Lattice parameter a, product of resistivity and mean free path, elastic constant C11 and formation energy of crystals of the CsCl type

This table holds lattice parameter a, product of resistivity and mean free path, elastic constant C11 and formation energy for 13 crystals of the CsCl type, all calculated in VASP at the PBEsol level.

| crystal | a (Å) | resistivity × mean free path (×10⁻¹⁶ Ω m²) | C11 (GPa) | formation energy (eV/atom) |
|---|---|---|---|---|
| CaCd | 3.77 | 10.718 | 50.4 | -0.361 |
| MgAg | 3.28 | 9.108 | 91.0 | -0.253 |
| MnPt | 3.08 | 7.567 | 131.5 | -0.205 |
| TiNb | 3.22 | 3.879 | 173.9 | 0.070 |
| GaNi | 2.87 | 7.001 | 198.8 | -0.422 |
| HfCo | 3.10 | 6.275 | 220.1 | -0.403 |
| TiMo | 3.13 | 3.641 | 238.2 | -0.049 |
| BeNi | 2.58 | 6.640 | 270.0 | -0.492 |
| VFe | 2.84 | 5.366 | 298.7 | -0.167 |
| ZrRu | 3.23 | 15.836 | 357.2 | -0.639 |
| TaW | 3.21 | 6.110 | 391.3 | -0.098 |
| VCr | 2.88 | 5.617 | 409.2 | -0.087 |
| VMn | 2.84 | 12.703 | 536.5 | -0.330 |

In most pairs of crystals, the one with the larger product of resistivity and mean free path has the lower formation energy. The tendency does not hold for VMn and BeNi. Despite a larger product of resistivity and mean free path (12.703 ×10⁻¹⁶ Ω m² against 6.640 ×10⁻¹⁶ Ω m²), VMn has a higher formation energy, -0.330 eV/atom against -0.492 eV/atom. Comparing MgAg with HfCo gives a further exception. With 9.108 ×10⁻¹⁶ Ω m², the product of resistivity and mean free path of MgAg is larger than the 6.275 ×10⁻¹⁶ Ω m² of HfCo, but the formation energy of MgAg is higher: -0.253 eV/atom versus -0.403 eV/atom. The highest formation energy in the table belongs to TiNb (0.070 eV/atom), the lowest to ZrRu (-0.639 eV/atom).